**Calculated density of states near the Fermi level, volume per atom and maximum atomic spin moment for crystals that contain zinc**

Below are 11 crystals that contain zinc with their density of states near the Fermi level, volume per atom and maximum atomic spin moment, all computed at the PBEsol level using VASP.

| crystal | structure | DOS within 0.2 eV of the Fermi level (states/eV per atom) | volume per atom (Å³) | max. spin moment of an atom (μB) |
|---|---|---|---|---|
| Rb2ZnCoCl6 | P-3m1 | 0.69 | 24.6 | 2.4 |
| PrScZnAg | P4mm | 2.63 | 20.8 | 2.1 |
| TiMnZnPb | Pmm2 | 0.83 | 16.9 | 3.0 |
| MnZn3 | Cmmm | 0.63 | 13.3 | 2.8 |
| Pr2ZnO4 | I4/mmm | 1.85 | 13.3 | 1.8 |
| Zn2RhRu | Heusler | 1.33 | 13.2 | 0.5 |
| Zn2Co6SeC | P4/mmm | 1.13 | 12.6 | 1.1 |
| ZnCrSi | C2 | 0.85 | 12.5 | 0.9 |
| ZnCo2As | Heusler | 0.47 | 11.6 | 0.7 |
| Zn2Ni5Cu | I4/mmm | 1.10 | 11.0 | 0.3 |
| Mn3ZnC | Pm-3m | 1.00 | 10.9 | 2.0 |

Broadly, a larger maximum atomic spin moment goes with a larger volume per atom in this set. Compare Mn3ZnC and Zn2RhRu: Mn3ZnC has the larger maximum atomic spin moment, 2.0 μB against 0.5 μB, yet its volume per atom of 10.9 Å³ is smaller than the 13.2 Å³ found for Zn2RhRu. The largest maximum atomic spin moment in the table belongs to TiMnZnPb (3.0 μB), the smallest to Zn2Ni5Cu (0.3 μB). Averaged over the 3 entries that contain manganese, the maximum atomic spin moment is 2.6 μB. For the rest it is 1.2 μB.